# Surface energy, minimum direct gap, ionisation energy and electron affinity of films that contain oxygen

The surface energy, minimum direct gap, ionisation energy and electron affinity shown below were not measured but calculated, with PBE in GPAW, for 10 films that contain oxygen.

```
crystal,crystal structure,film,surface energy (J/m²),minimum direct gap (eV),ionisation energy (eV),electron affinity (eV)
MgV2O6(010),C2/m,5.2 Å,0.309,2.506,7.617,5.11
YVO4(001),I4_1/a,8.5 Å,0.617,2.630,7.273,4.64
TaVO5(010),P2_1/m,9.4 Å,0.629,1.165,6.414,5.26
MgSiO3(100),C2/m,15.6 Å,0.909,3.213,6.558,3.37
SnSiO4(110),I4_1/amd,11.6 Å,0.935,1.770,7.899,6.13
MgZn3O4(11-20),P3m1,8.2 Å,0.999,1.652,5.867,4.22
MgZnO2(100),Ama2,8.2 Å,1.275,1.893,5.598,3.71
HfO2(010),Pca2_1,15.1 Å,1.822,3.650,7.027,3.44
MgO(110),rock salt,7.5 Å,2.385,1.831,4.674,2.84
TaNO(010),P2_1/c,7.6 Å,2.967,0.691,3.289,2.60
```

Of all the crystals listed, SnSiO4(110) has the largest electron affinity (6.13 eV) and TaNO(010) the smallest (2.60 eV). As a rule of thumb for this table, a larger electron affinity mostly comes with a higher ionisation energy, even if not every pair of crystals follows it. We should not expect the rule to hold for every pair. For TaVO5(010) and YVO4(001), the electron affinity values are 5.26 eV and 4.64 eV, so TaVO5(010) has the larger one, but the ionisation energy values are 6.414 eV and 7.273 eV, and the ionisation energy of TaVO5(010) is lower. Among the crystals listed, 3 contain vanadium. Their electron affinity averages 5.00 eV, compared with 3.76 eV for the others.